So far I have finished 12 crystals of space group P3m1. The table shows their elastic constant C33 and transverse speed of sound, all calculated with PET-MAD-S 1.6 in UPET.

| crystal | C33 (GPa) | transverse speed of sound (km/s) |
|---|---|---|
| Nb4CS3 | 305 | 3.66 |
| AlGaSbP | 139 | 2.84 |
| Ga2CS | 156 | 3.51 |
| CuPtIrRu | 374 | 2.53 |
| ZrTa5CN5 | 575 | 3.62 |
| Ru3SiGe4 | 219 | 2.24 |
| In3AsPN | 149 | 2.34 |
| GaIn5Sb6 | 89 | 1.93 |
| In3As2P | 107 | 2.20 |
| ZrHfCN | 501 | 3.76 |
| Ga3As2N | 188 | 2.73 |
| InBSbP | 196 | 2.81 |

I see a general tendency for a higher transverse speed of sound to go with a higher elastic constant C33. I note an exception in AlGaSbP compared with Ru3SiGe4: its transverse speed of sound is higher (2.84 km/s versus 2.24 km/s), while its elastic constant C33 is lower (139 GPa versus 219 GPa).

The same kind of exception appears for Ga2CS and CuPtIrRu. With 3.51 km/s, the transverse speed of sound of Ga2CS is higher than the 2.53 km/s of CuPtIrRu, yet the elastic constant C33 of Ga2CS, 156 GPa, is lower than that of CuPtIrRu, 374 GPa. The elastic constant C33 ranges from 89 GPa for GaIn5Sb6 to 575 GPa for ZrTa5CN5. For the 4 entries that contain carbon, I get a mean elastic constant C33 of 384 GPa. The other crystals give a mean of 183 GPa.